### Computed change in volume per atom and distance to the site's neighbours of selected point defects in crystals that contain phosphorus

For 12 point defects in crystals that contain phosphorus, the change in volume per atom and distance to the site's neighbours given here were calculated with PBE, using GPAW 26.7.0.

| crystal | crystal structure | defect | change in volume (%) | mean distance to neighbours (Å) |
|---|---|---|---|---|
| Al5AsP4 | R3m | Ge-doped, cell of 30 atoms | 1.1 | 2.47 |
| Al8P3N5 | P3m1 | 12.5% Pb | 12.4 | 2.61 |
| Al4AsP3 | P-4m2 | 25% Ge, +1.5% biaxial strain in the (001) plane | 0.4 | 2.46 |
| In4As3P | P-43m | Si-doped, cell of 32 atoms | -0.3 | 2.59 |
| MgCuP | Pnma | Cd-doped, cell of 24 atoms | 4.2 | 2.61 |
| ZnSnAsP | Pmm2 | 25% Si | -0.7 | 2.51 |
| GaAlP2 | Pmn2_1 | 12.5% Cd, +1.5% biaxial strain in the (001) plane | 0.8 | 2.53 |
| Al4Ga2As5P | P3m1 | 6.25% Be | -1.2 | 2.31 |
| Li3P | P6_3/mmc | Se-doped, cell of 24 atoms | 1.3 | 2.73 |
| Au2P3 | C2/m | Cu-doped, cell of 30 atoms | -1.3 | 2.28 |
| SrCuP | P6_3/mmc | 12.5% Cd | 2.7 | 2.53 |
| Al4In3As3P4 | R3m | Te-doped, cell of 42 atoms | 1.6 | 2.73 |

For most pairs of crystals in the table, the one with the larger change in volume per atom also has the larger distance to the site's neighbours. The tendency does not hold for Ge-doped Al5AsP4 and Si-doped In4As3P. With a change in volume per atom of 1.1 %, Ge-doped Al5AsP4 exceeds Si-doped In4As3P (-0.3 %) in this respect, but its distance to the site's neighbours of 2.47 Å is smaller than that of Si-doped In4As3P, which is 2.59 Å.